We calculated the Debye temperature, Poisson's ratio and volume per atom of 8 crystals that contain vanadium with LDA, using VASP 6.6.1, and collected the results in the table. The mean atomic mass is not a calculated result. It follows directly from the formula.

```
crystal   structure  elastic Debye temperature (K)  Poisson's ratio  mean atomic mass (u)  volume per atom (Å³)
NbV       CsCl type                            182             0.47                  71.9                 15.05
VWSi2          Pmmm                            456             0.31                  72.7                 13.23
VZn3     Cu3Au type                            450             0.27                  61.8                 12.89
VAlO4          Cmcm                            665             0.25                  23.7                 10.49
VO2        fluorite                            774             0.33                  27.6                  8.41
V4N3O         Pm-3m                            740             0.33                  32.7                  8.35
Ti2VB6         R-3m                           1213             0.14                  23.5                  7.97
TiV2B6         R-3m                           1205             0.15                  23.8                  7.73
```

Where the mean atomic mass is higher, the Poisson's ratio is usually higher too. An exception is VZn3: its mean atomic mass is higher than that of VO2 (61.8 u against 27.6 u), yet its Poisson's ratio is lower (0.27 against 0.33). A similar mean atomic mass does not mean a similar Poisson's ratio. NbV and VWSi2 have a mean atomic mass of 71.9 u and 72.7 u, but a Poisson's ratio of 0.47 and 0.31. NbV has the highest Poisson's ratio, 0.47, and Ti2VB6 the lowest, 0.14.